The values in this table come from PET-OMat-S calculations in UPET and cover the maximum zone-centre phonon frequency without LO shift, density, formation energy and minimum optical phonon frequency of 6 crystals that contain sulfur.

| crystal | structure | max. phonon at Γ, no LO shift (cm⁻¹) | density (g/cm³) | formation energy (eV/atom) | min. optical phonon at Γ (cm⁻¹) |
|---|---|---|---|---|---|
| NaCuH2S2 | Pccm | 2488.62 | 2.5 | -0.38 | -70.5 |
| MgHg5S6 | Cm | 316.10 | 6.4 | -0.33 | 25.2 |
| LiGaSeS | Pmn2_1 | 379.37 | 3.5 | -0.86 | 34.7 |
| ZrZnCu2S4 | I-4 | 356.22 | 4.2 | -0.80 | 67.7 |
| Mg6Te5S | Cm | 313.85 | 3.5 | -0.95 | 39.1 |
| LiZrS2 | R3m | 337.95 | 3.7 | -1.53 | 170.0 |

Ranking the crystals by formation energy and by minimum optical phonon frequency gives broadly opposite orders, with a higher formation energy usually meaning a lower minimum optical phonon frequency. The tendency does not hold between MgHg5S6 and NaCuH2S2: the formation energy is -0.33 eV/atom for MgHg5S6 and -0.38 eV/atom for NaCuH2S2, but the minimum optical phonon frequency is 25.2 cm⁻¹ for MgHg5S6 and -70.5 cm⁻¹ for NaCuH2S2, so MgHg5S6 has the higher minimum optical phonon frequency. The highest minimum optical phonon frequency belongs to LiZrS2 (170.0 cm⁻¹), the lowest to NaCuH2S2 (-70.5 cm⁻¹).

We report imaginary phonon frequencies as negative numbers in the table. A structure with one or more of them is not stable in this form. These results do not establish that every crystal listed can be synthesised. Some are known only as calculated structures.